Point defects in crystals that contain vanadium: maximum atomic spin moment and gap between filled and empty levels

Calculations with LDA in CP2K 2026.2 gave maximum atomic spin moment and gap between filled and empty levels for 6 point defects in crystals that contain vanadium, as tabulated below. Crystal structures were relaxed beforehand with PBEsol.

| crystal | crystal structure | defect | max. spin moment of an atom (μB) | gap between filled and empty levels (eV) |
|---|---|---|---|---|
| V2MnO6 | C2/m | O vacancy (site 3 of 3), cell of 26 atoms | 4.40 | 0.529 |
| VTlO3 | Pbcm | H-doped, cell of 40 atoms | 0.91 | 0.429 |
| V2O5 | Pmmn | V vacancy, cell of 27 atoms | 0.58 | 0.242 |
| V3Ga3N8 | Pm | C-doped, cell of 28 atoms | 0.58 | 0.062 |
| Mg2VGaP4 | I-4 | Ga-on-V antisite, cell of 32 atoms | 0.00 | 0.000 |
| VTl3Se4 | I-43m | 6.25% As | 0.35 | 0.000 |

The table shows a tendency for maximum atomic spin moment to be larger where gap between filled and empty levels is larger. Of the crystals, 3 contain oxygen. Their gap between filled and empty levels averages 0.400 eV, against 0.021 eV for the remainder.